# Results for crystals of space group I4_1/amd: Debye temperature, elastic constant C13, Poisson's ratio and maximum zone-centre phonon frequency without LO shift

Calculations with PET-OMat-S in UPET give the Debye temperature, elastic constant C13, Poisson's ratio and maximum zone-centre phonon frequency without LO shift listed below for 10 crystals of space group I4_1/amd.

| crystal | elastic Debye temperature (K) | C13 (GPa) | Poisson's ratio | max. phonon at Γ, no LO shift (cm⁻¹) |
|---|---|---|---|---|
| ScCd2 | 198.1 | 51.17 | 0.35 | 197 |
| HfNiN2 | 377.1 | 125.24 | 0.33 | 530 |
| SrAg2S2 | 202.6 | 28.91 | 0.32 | 329 |
| HfCuN2 | 414.6 | 125.62 | 0.31 | 616 |
| HfCdN2 | 402.7 | 119.53 | 0.29 | 519 |
| HfZnN2 | 445.8 | 136.50 | 0.29 | 563 |
| ZrHfN2 | 519.3 | 114.13 | 0.27 | 487 |
| Co3Ni2Pt | 415.3 | 135.73 | 0.27 | 259 |
| TaVC2 | 634.5 | 138.72 | 0.25 | 654 |
| YScN2 | 696.0 | 93.37 | 0.20 | 471 |

Of all crystals listed, TaVC2 has the highest elastic constant C13 (138.72 GPa), while SrAg2S2 has the lowest (28.91 GPa). Crystals with a higher maximum zone-centre phonon frequency without LO shift tend to have a higher elastic constant C13 as well. The tendency does not hold for every pair. For HfCdN2, the maximum zone-centre phonon frequency without LO shift is higher than for Co3Ni2Pt (519 cm⁻¹ and 259 cm⁻¹), but the elastic constant C13 is lower (119.53 GPa and 135.73 GPa). For the 5 crystals that contain hafnium, the elastic constant C13 averages 124.20 GPa. The other crystals average 89.58 GPa.